## Calculated minimum direct gaps of crystals of three elements

For 9 crystals of three elements, I calculated the minimum direct gaps with LDA as implemented in CP2K. The results are collected in the following table. The structures used here are those obtained from an earlier relaxation with PBE. The mean atomic mass in the table is not a result of the calculations but follows directly from the chemical formula.

```
crystal          mean atomic mass (u)  minimum direct gap (eV)
PbAs2S4 (Pnma)                     69                      0.8
ScAlO3 (C2/m)                      24                      3.9
La4S3N2 (Pnnm)                     76                      1.5
NaVO3 (C2/c)                       24                      3.1
AlCoO3 (R-3)                       27                      1.0
MgTiO3 (R-3)                       24                      3.5
KSbSe2 (P2/c)                      80                      1.1
MgGeN2 (Pna2_1)                    31                      2.7
YAl2N3 (P-3m1)                     31                      1.4
```

As a rule, though with some exceptions, I find a smaller minimum direct gap for crystals whose mean atomic mass is higher. This does not hold for La4S3N2 and AlCoO3. Although the mean atomic mass of La4S3N2 is higher (76 u compared with 27 u), its minimum direct gap of 1.5 eV is larger than the 1.0 eV of AlCoO3. Another exception concerns KSbSe2 and PbAs2S4. Although the mean atomic mass of KSbSe2 is higher (80 u compared with 69 u), its minimum direct gap (1.1 eV) is larger than that of PbAs2S4 (0.8 eV).